Crystals of three elements and their density, formation energy and volume per atom

For 8 crystals of three elements, the density, formation energy and volume per atom were calculated with PET-OMat-S. The calculations were run in UPET, and the results are collected in the table below. Mean atomic masses are taken from the formula of each crystal.

```
crystal	structure	density (g/cm³)	formation energy (eV/atom)	volume per atom (Å³)	mean atomic mass (u)
CaCo2P2	I4/mmm	5.15	-0.869	14.176	43.98
V4GeS8	F-43m	3.89	-0.847	17.510	40.99
Ga2TeS2	I4_1md	4.07	-0.572	27.014	66.23
Na2AuAs	Cmcm	5.64	-0.500	23.393	79.47
TiGaSb	Fdd2	7.03	-0.335	18.833	79.78
MnCrP8	C2	4.04	-0.327	14.578	35.47
KNaPb7	P3m1	7.71	-0.081	36.202	168.05
In4PN3	P3m1	6.02	0.081	18.351	66.53
```

Where the mean atomic mass is higher, the volume per atom is mostly larger too. The tendency does not hold for TiGaSb and Ga2TeS2. Of the two, TiGaSb has the higher mean atomic mass, at 79.78 u compared with 66.23 u. Its volume per atom, however, is smaller: 18.833 Å³ compared with 27.014 Å³. The mean volume per atom is 15.702 Å³ for the 3 crystals that contain phosphorus. It is 24.590 Å³ for all other crystals in the table.